Band gap and effective electron mass calculated for crystals of four elements

Calculated values of the band gap and effective electron mass are reported for 12 crystals of four elements. FLEUR was used throughout, with LDA as the method. Prior to these calculations, all structures were relaxed at the r2SCAN level.

| crystal | band gap (eV) | electron mass (mₑ) |
|---|---|---|
| ZnAlAsSe (R3m) | 1.208 | 0.10 |
| Sc2AlIn3N6 (C2/m) | 1.922 | 0.22 |
| SiGeSn2O8 (Immm) | 1.468 | 0.23 |
| NbVAg2O6 (Fm-3m) | 0.334 | 0.27 |
| Ge3TeSeS (P3m1) | 0.417 | 0.32 |
| Sc2Al3InN6 (C2/m) | 1.967 | 0.34 |
| Mg4ZnCdO6 (P-3m1) | 2.235 | 0.37 |
| Sc2AlIn3N6 (Pm) | 1.643 | 0.47 |
| BaSrTi2O6 (P4/mmm) | 1.744 | 0.55 |
| AlInCu2O4 (P2/m) | 1.081 | 0.56 |
| Th2BrN2Cl (P4mm) | 2.441 | 0.71 |
| LiLuRhSb (F-43m) | 0.547 | 3.67 |

No clear relation between the effective electron mass and the band gap is apparent in this table. Among the crystals considered, LiLuRhSb has the largest effective electron mass, at 3.67 mₑ, while the smallest effective electron mass, 0.10 mₑ, is obtained for ZnAlAsSe. These calculations do not reveal whether each of the crystals can be produced. Several of them have so far been described only on paper.